The mean nearest-neighbour distance, density of states near the Fermi level and surface energy of films that contain aluminium, as calculated

Listed below are 9 films that contain aluminium with their mean nearest-neighbour distance, density of states near the Fermi level and surface energy. All values were calculated with PBEsol in GPAW 26.7.0.

```
crystal            crystal structure    film  mean nearest-neighbour distance (Å)  DOS within 0.2 eV of the Fermi level (states/eV per atom)  surface energy (J/m²)
AlCu3(100)                      Pmmn   4.2 Å                                2.560                                                       0.43                   1.51
YAlSi(110)                      Cmcm  11.1 Å                                2.702                                                       0.46                   1.59
TiTaAl6(010)                    C2/m   9.5 Å                                2.690                                                       0.59                   2.09
SrAl4(100)                    I4/mmm  13.2 Å                                2.783                                                       0.30                   0.88
Li5Al4(10-10)                  P-3m1  15.4 Å                                2.697                                                       0.27                   1.00
TiAlCo2(110)                  P4/mmm   8.3 Å                                2.429                                                       0.45                   2.00
Li2AlGa2As(11-20)               P3m1   8.5 Å                                2.622                                                       0.16                   0.72
HfAl(110)                       Cmcm   6.2 Å                                2.720                                                       1.32                   2.27
AlNiCu(11-20)                   P3m1   6.6 Å                                2.391                                                       0.79                   1.70
```

The highest surface energy in the table is found for HfAl(110) (2.27 J/m²), and the lowest for Li2AlGa2As(11-20) (0.72 J/m²). The surface energy and the density of states near the Fermi level broadly rise together: the crystals with a higher surface energy mostly have a higher density of states near the Fermi level. Against this tendency, TiTaAl6(010) has a higher surface energy than AlNiCu(11-20) (2.09 J/m² against 1.70 J/m²) and still a lower density of states near the Fermi level (0.59 states/eV per atom against 0.79 states/eV per atom).